# A look at density, density of states near the Fermi level and mean nearest-neighbour distance in crystals that contain iron

For 9 crystals that contain iron, we calculated the density, density of states near the Fermi level and mean nearest-neighbour distance with r2SCAN+rVV10, using the unnamed code, and gathered the results in the table.

```
crystal       structure  density (g/cm³)  DOS within 0.2 eV of the Fermi level (states/eV per atom)  mean nearest-neighbour distance (Å)
V7Fe             I4/mmm            6.795                                                       1.06                                2.523
Fe3Pd        Cu3Au type            8.833                                                       0.95                                2.631
Fe2SeS            P-6m2            7.053                                                       0.86                                2.335
FeIr3        Cu3Au type           19.159                                                       0.83                                2.686
YFe2Si2          I4/mmm            5.826                                                       0.76                                2.407
Mn2Fe2Ni5Pt        P4mm            9.864                                                       0.74                                2.490
MnFe3Pd2Pt2        Pmmm           12.247                                                       0.61                                2.657
Fe7Ni2            P-31m            8.065                                                       0.60                                2.483
MnFe4Co3          Im-3m            8.265                                                       0.42                                2.458
```

No crystal in the table exceeds the density of FeIr3, at 19.159 g/cm³, and none falls below that of YFe2Si2, at 5.826 g/cm³. Here mean nearest-neighbour distance and density go hand in hand. Where the mean nearest-neighbour distance is larger, the density is usually higher too. The trend does not hold for V7Fe and MnFe4Co3. With 2.523 Å against 2.458 Å, V7Fe is the one whose mean nearest-neighbour distance is larger, but its density is lower (6.795 g/cm³ against 8.265 g/cm³).